The table lists the calculated maximum shift of a host atom and maximum gap near the Fermi level of 7 point defects in crystals that contain silicon, obtained with PBE in VASP.

<table>
<tr><th>crystal</th><th>crystal structure</th><th>defect</th><th>max. shift of a host atom (Å)</th><th>max. gap near the Fermi level (eV)</th></tr>
<tr><td>Zr2HfSiO8</td><td>Cmm2</td><td>Hf-on-Zr antisite (site 1 of 2), cell of 24 atoms</td><td>0.022</td><td>2.559</td></tr>
<tr><td>Si3Ge3N8</td><td>R-3m</td><td>Ge-on-Si antisite, cell of 28 atoms</td><td>0.071</td><td>2.532</td></tr>
<tr><td>Si4Ge</td><td>Cm</td><td>Si interstitial, cell of 31 atoms</td><td>0.142</td><td>0.501</td></tr>
<tr><td>Si3N4</td><td>P6_3/m</td><td>Si interstitial, cell of 29 atoms</td><td>0.275</td><td>1.832</td></tr>
<tr><td>Si3Ge2O10</td><td>Imm2</td><td>Si vacancy (site 1 of 2), cell of 29 atoms</td><td>0.917</td><td>3.053</td></tr>
<tr><td>ScInSi2O7</td><td>C2</td><td>Si vacancy, cell of 32 atoms</td><td>1.247</td><td>2.739</td></tr>
<tr><td>Si6GeC5</td><td>P31m</td><td>Si vacancy (site 3 of 3), cell of 35 atoms</td><td>1.819</td><td>0.696</td></tr>
</table>

The table shows no clear relation between maximum shift of a host atom and maximum gap near the Fermi level. The Hf-on-Zr antisite in Zr2HfSiO8 has the smallest maximum shift of a host atom (0.022 Å), and the Si vacancy in Si6GeC5 the largest (1.819 Å).